# Calculated formation energy and density of crystals of space group C222

The table below lists the formation energy and density of 12 crystals of space group C222. All values were calculated with PBE using CP2K.

| crystal | formation energy (eV/atom) | density (g/cm³) |
|---|---|---|
| Ta4Al11Ru | −0.289 | 7.37 |
| Ta4Al11Pt | −0.360 | 7.94 |
| Ti2SiGe3 | −0.417 | 6.00 |
| Ti2WMoSi8 | −0.435 | 5.97 |
| Al8NiCuIr2 | −0.464 | 6.54 |
| Al8CoNiIr2 | −0.499 | 6.49 |
| Al8NiRhIr2 | −0.566 | 6.61 |
| Sc3Ge2SbTe4Se4 | −0.784 | 5.22 |
| Zr3HfSe8 | −1.206 | 5.53 |
| TiGe2O6 | −1.965 | 2.94 |
| ZrNb3O8 | −2.613 | 5.36 |
| HfSi2O6 | −2.950 | 3.57 |

The values of the formation energy extend from −2.950 eV/atom, obtained for HfSi2O6, up to −0.289 eV/atom, obtained for Ta4Al11Ru. A tendency is seen for the formation energy to increase with the density: crystals with a higher density mostly show a higher formation energy. An exception is provided by Al8NiRhIr2 and Ti2SiGe3. The density is higher for Al8NiRhIr2, at 6.61 g/cm³ compared with 6.00 g/cm³, yet the formation energy of Al8NiRhIr2 is lower, at −0.566 eV/atom compared with −0.417 eV/atom. A mean formation energy of −2.509 eV/atom is obtained for the 3 crystals that contain oxygen, as compared with −0.558 eV/atom for the others.